## Maximum shift of a host atom, density of states near the Fermi level and defect formation energy for a set of point defects in crystals that contain iridium

For 17 point defects in crystals that contain iridium, the table gives maximum shift of a host atom, density of states near the Fermi level and defect formation energy. The values come from r2SCAN calculations run in the unnamed plane-wave code.

```
crystal	crystal structure	defect	max. shift of a host atom (Å)	DOS within 0.4 eV of the Fermi level (states/eV per atom)	defect formation energy (eV)
Pd2PtIrSi4	Pm	Ir vacancy, cell of 31 atoms	0.19	0.208	2.59
TaAl4Ir5	P4/mmm	Al-on-Ir antisite (8-fold site), cell of 40 atoms	0.05	0.224	2.51
YIr2Si2	I4/mmm	N interstitial, cell of 26 atoms	0.44	0.251	-0.42
Al4CoCu2Ir	Cmm2	Al vacancy (site 3 of 3), cell of 31 atoms	0.09	0.257	2.94
LaIrSi3	I4mm	Si vacancy (5-fold site), cell of 24 atoms	0.25	0.302	1.83
TiIr2WO8	Immm	O vacancy (next to 2 Ir and 1 Ti), cell of 23 atoms	0.11	0.307	3.90
Ir4SiGe3	R3	Ir-on-Ge antisite, cell of 32 atoms	0.60	0.360	1.24
Zr2PtIr3Si4	P-4m2	Ir-on-Zr antisite, cell of 40 atoms	0.15	0.384	3.93
IrO2	I4_1/amd	Ir interstitial, cell of 31 atoms	0.98	0.421	5.63
Ga3In5Ir4	P-43m	H interstitial, cell of 49 atoms	0.15	0.443	0.26
HfTiIr2Si4	Pm	Si vacancy (site 4 of 4), cell of 31 atoms	0.76	0.484	0.02
La2CuIr4Si3	P-4m2	Ir vacancy (site 2 of 3), cell of 29 atoms	0.13	0.492	2.62
SrCaIr3O8	R3m	Ca-on-Ir antisite, cell of 26 atoms	0.27	0.525	-4.28
Ti4Ni3IrSi4	Pm	Ti vacancy (next to 2 Ir, 4 Ni and 5 Si), cell of 23 atoms	0.12	0.652	3.82
VIr3	I4/mmm	Ir-on-V antisite, cell of 32 atoms	0.03	0.771	0.00
Ir	fcc	C interstitial, cell of 28 atoms	0.11	0.872	2.81
Nb2PtIrMo4	Pm	Mo-on-Nb antisite (site 2 of 2), cell of 32 atoms	0.09	0.971	0.55
```

At the top of the range in maximum shift of a host atom stands the Ir interstitial in IrO2 with 0.98 Å. At the bottom stands the Ir-on-V antisite in VIr3 with 0.03 Å. In this table, density of states near the Fermi level and maximum shift of a host atom show no clear relation.